**Table of formation energy and lattice parameter c for crystals of space group R3c that contain oxygen**

Calculated values of the formation energy and lattice parameter c for 9 crystals of space group R3c that contain oxygen are collected in the table. The calculations used SevenNet-0 in SevenNet 0.13.0.

```
crystal	formation energy (eV/atom)	c (Å)
YGaO3	-2.6954	13.6018
HfZnO3	-2.6721	14.4161
CdSnO3	-1.4463	14.3429
NaTaO3	-2.6855	13.7543
Ag3AsO3	-0.5568	10.2231
ZnSnO3	-1.5602	14.2286
AlGaO3	-2.4472	13.3485
GaInO3	-1.6977	14.0494
NaBiO3	-1.1399	14.6066
```

No clear connection between lattice parameter c and formation energy appears among the crystals listed. The lattice parameter c ranges from 10.2231 Å for Ag3AsO3 to 14.6066 Å for NaBiO3. The lattice parameter c of HfZnO3 (14.4161 Å) is close to that of CdSnO3 (14.3429 Å). Their formation energy, however, differs clearly: -2.6721 eV/atom for HfZnO3, -1.4463 eV/atom for CdSnO3.